The following table gathers calculated formation energy and band gap for 9 crystals of space group Imm2 that contain germanium. The calculations were performed in Quantum ESPRESSO at the PBEsol level. It should be borne in mind that the mean atomic mass follows from the formula rather than from the calculations. It is usual for PBEsol to underestimate band gaps relative to measurement.

| crystal | formation energy (eV/atom) | band gap (eV) | mean atomic mass (u) |
|---|---|---|---|
| Si3Ge | 0.02 | 0.3 | 39.22 |
| Nb2GeS | -0.78 | 0.0 | 72.63 |
| W5Si9Ge | -0.40 | 0.0 | 82.97 |
| Ti2SiGeO8 | -2.65 | 1.4 | 27.04 |
| Cu2GeSe2S | -0.26 | 0.0 | 64.95 |
| Cu2GeTe3 | -0.03 | 0.0 | 97.09 |
| Si4Ge5Sn | 0.06 | 0.2 | 59.42 |
| Hf2SiGeO8 | -2.82 | 2.4 | 48.81 |
| Zr2SiGeO8 | -2.74 | 2.3 | 34.26 |

On the whole, crystals with a larger band gap have a lower mean atomic mass, though the tendency is not without exceptions. The tendency does not hold for Hf2SiGeO8 and Ti2SiGeO8. Although the band gap of Hf2SiGeO8 is larger (2.4 eV as against 1.4 eV), its mean atomic mass of 48.81 u is higher than the 27.04 u of Ti2SiGeO8. Down the group, the band gap increases steadily: Ti2SiGeO8 1.4 eV, Zr2SiGeO8 2.3 eV, Hf2SiGeO8 2.4 eV.